# Point defects in crystals that contain tantalum: calculated outward shift of the neighbours, density of states near the Fermi level and maximum shift of a host atom

The values in the table below are the outward shift of the neighbours, density of states near the Fermi level and maximum shift of a host atom of 12 point defects in crystals that contain tantalum, calculated with rev-vdW-DF2 using VASP.

| crystal | crystal structure | defect | mean outward shift of neighbours (Å) | DOS within 0.4 eV of the Fermi level (states/eV per atom) | max. shift of a host atom (Å) |
|---|---|---|---|---|---|
| TiTa2MoS8 | Pmm2 | Ta vacancy (site 2 of 2), cell of 23 atoms | 0.0 | 0.58 | 0.08 |
| TaWS4 | P-6m2 | W vacancy, cell of 23 atoms | 0.0 | 0.65 | 0.09 |
| TaMoSeS3 | P3m1 | Ta vacancy, cell of 23 atoms | 0.0 | 0.33 | 0.08 |
| HfTaSe4 | P-3m1 | Hf-on-Ta antisite, cell of 24 atoms | 0.0 | 0.33 | 0.04 |
| Ta2PdS6 | C2/m | Pd-on-S antisite (site 3 of 3), cell of 27 atoms | 0.0 | 0.15 | 0.15 |
| TaWMoS6 | Cm | W-on-S antisite (site 5 of 6), cell of 27 atoms | 0.0 | 0.21 | 0.15 |
| TaMo3Se4S4 | P3m1 | Se vacancy (site 2 of 4), cell of 35 atoms | 0.0 | 0.25 | 0.05 |
| Zr2HfTaSe8 | P2/m | Zr vacancy (site 1 of 2), cell of 23 atoms | 0.0 | 0.56 | 0.05 |
| TaMoTe4 | P-6m2 | Te vacancy (next to 3 Mo), cell of 23 atoms | −0.1 | 0.59 | 0.09 |
| TaMoS4 | P-6m2 | Mo-on-S antisite (next to 3 Mo), cell of 24 atoms | −0.2 | 0.42 | 0.28 |
| TaMoTe2S2 | P-6m2 | Te vacancy, cell of 23 atoms | −0.2 | 0.37 | 0.26 |
| TaMoTeSe3 | P3m1 | Mo-on-Se antisite (site 2 of 3), cell of 24 atoms | −0.2 | 0.30 | 0.21 |

The highest density of states near the Fermi level belongs to the W vacancy in TaWS4 and the lowest density of states near the Fermi level belongs to the Pd-on-S antisite in Ta2PdS6, with values of 0.65 states/eV per atom and 0.15 states/eV per atom. Between the outward shift of the neighbours and the density of states near the Fermi level I can see no clear relation in this table.